The table lists density and formation energy for 18 crystals of space group P-4m2 that contain cobalt, all calculated with PBE in VASP.

| crystal | density (g/cm³) | formation energy (eV/atom) |
|---|---|---|
| Nb2Co8CuMo | 9.2 | -0.0462 |
| Sc2Co3Ru3C2 | 8.0 | -0.2982 |
| Fe3Co3Pt2 | 12.1 | -0.0974 |
| TiNb3Co8 | 8.8 | -0.1991 |
| MnCoNi3Pd3 | 9.7 | -0.0541 |
| Co3Ni3Ru2 | 9.8 | 0.1442 |
| Co4Ni3Mo | 9.3 | 0.0142 |
| CdCoTe2 | 5.8 | -0.0974 |
| Fe2Co3Ni3 | 8.7 | -0.0478 |
| Li2HfCoP2 | 5.3 | -0.7124 |
| Fe2Co3Au3 | 13.2 | 0.1340 |
| Li2FeCoP2 | 4.0 | -0.7117 |
| Fe2Co3Pt3 | 13.8 | -0.1340 |
| Li2FeCoAs2 | 5.3 | -0.5015 |
| Ti2Al3Co3 | 5.5 | -0.3423 |
| Li2MnCoP2 | 3.9 | -0.6871 |
| Na2FeCoAs2 | 4.9 | -0.3280 |
| Fe2Co3Cu3 | 8.6 | 0.0974 |

Looking down the density column, the values run from 3.9 g/cm³ for Li2MnCoP2 to 13.8 g/cm³ for Fe2Co3Pt3. Sorting by formation energy roughly sorts by density as well, with a higher formation energy usually meaning a higher density. Not every pair follows the tendency. The formation energy of Fe2Co3Cu3 is higher than that of Fe2Co3Pt3 (0.0974 eV/atom versus -0.1340 eV/atom), while its density of 8.6 g/cm³ is lower than the 13.8 g/cm³ of Fe2Co3Pt3. The 4 crystals that contain lithium have a mean density of 4.6 g/cm³, against 9.1 g/cm³ for the rest. With PBE, expect volumes a little above measurement and densities a little below.